Results on minimum direct gap and effective electron mass for crystals that contain strontium

The table below lists the minimum direct gap and effective electron mass of 13 crystals that contain strontium, as calculated with PBE in SIESTA. The structures used here were relaxed beforehand with PBEsol.

| crystal | minimum direct gap (eV) | electron mass (mₑ) |
|---|---|---|
| SrIn2P2 (P6_3/mmc) | 0.406 | 0.07 |
| Sr3TaIn3Si2O14 (P321) | 3.083 | 0.47 |
| SrCaHf2O6 (P4/mmm) | 3.788 | 0.48 |
| Ba3SrZr2Hf2O12 (I4mm) | 3.318 | 0.49 |
| Sr2ZrSnO6 (I4/m) | 4.002 | 0.50 |
| BaSrTi2O6 (Fm-3m) | 1.807 | 0.55 |
| SrCaO2 (Pnma) | 3.257 | 0.57 |
| Sr3Ti2SnO9 (P4/mmm) | 2.292 | 0.61 |
| BaSrHf2O6 (I-42m) | 3.939 | 0.63 |
| Sr2ZrTiO6 (I4/m) | 2.735 | 0.75 |
| SrTiAl2O6 (P4/mmm) | 0.891 | 0.89 |
| SrLa2ZrO6 (P2_1/c) | 2.770 | 1.04 |
| SrCO3 (Pnma) | 4.463 | 1.05 |

- The values of minimum direct gap are bounded by those of SrCO3 and SrIn2P2, at 4.463 eV and 0.406 eV respectively.
- Within this set of crystals, the minimum direct gap gives no reliable indication of the effective electron mass.
- Taking separately the 4 crystals that contain titanium, one obtains a mean minimum direct gap of 1.931 eV. The other crystals give a mean of 3.225 eV.